For 6 crystals that contain chlorine, the band gap and effective electron mass were calculated with rSCAN using GPAW, and the results are given in the table. The geometries used here had been obtained beforehand by relaxation with r2SCAN. It should be kept in mind that the mean atomic mass follows from the formula and is not a calculated result.

| crystal | structure | band gap (eV) | electron mass (mₑ) | mean atomic mass (u) |
|---|---|---|---|---|
| Ag3SCl | R3 | 1.0 | 0.2 | 78.2 |
| CsPbI2Cl | P4/mmm | 1.7 | 0.2 | 125.9 |
| CsPbICl2 | P4/mmm | 1.8 | 0.2 | 107.6 |
| CsPbCl3 | cubic perovskite | 2.4 | 0.3 | 89.3 |
| Tl2CdCl4 | I4/mmm | 3.3 | 0.4 | 94.7 |
| K2CdCl4 | I4/mmm | 3.9 | 0.5 | 47.5 |

In most cases, the band gap is larger where the effective electron mass is larger. The largest band gap in the table is found for K2CdCl4 (3.9 eV), and the smallest band gap for Ag3SCl (1.0 eV).